The table below lists the band gap, density and formation energy of 12 crystals that contain magnesium, calculated with PBE in CP2K 2026.2.

```
crystal            band gap (eV)  density (g/cm³)  formation energy (eV/atom)
Ba2MgF6 (P-3m1)              5.0            4.340                       -3.59
Mg2ZrGeO6 (R3)               3.6            4.600                       -2.50
MgTi2PbO6 (I4mm)             2.2            5.118                       -2.52
SrMgMoPbO6 (I-4)             2.1            6.515                       -2.20
MgGaInO4 (R3m)               1.8            5.263                       -1.92
MgZnSe2 (Cm)                 1.6            4.007                       -0.94
CaMg2Sb2 (P-3m1)             0.9            3.761                       -0.70
Mg6BiSbAs2 (Fmm2)            0.0            3.693                       -0.36
MgAlCuAs2 (Pmmm)             0.0            3.851                        0.04
YMgIr (Imma)                 0.0            8.348                       -0.45
MgCdTeSe (P4/mmm)            0.0            5.607                       -0.64
MgPt (R-3m)                  0.0           10.956                       -0.49
```

At the top of the range for density is MgPt, with 10.956 g/cm³. At the bottom is Mg6BiSbAs2, with 3.693 g/cm³. For this set of crystals, the density neither rises nor falls consistently with the formation energy. As is usual for PBE, the calculated band gaps are likely to be smaller than measured ones.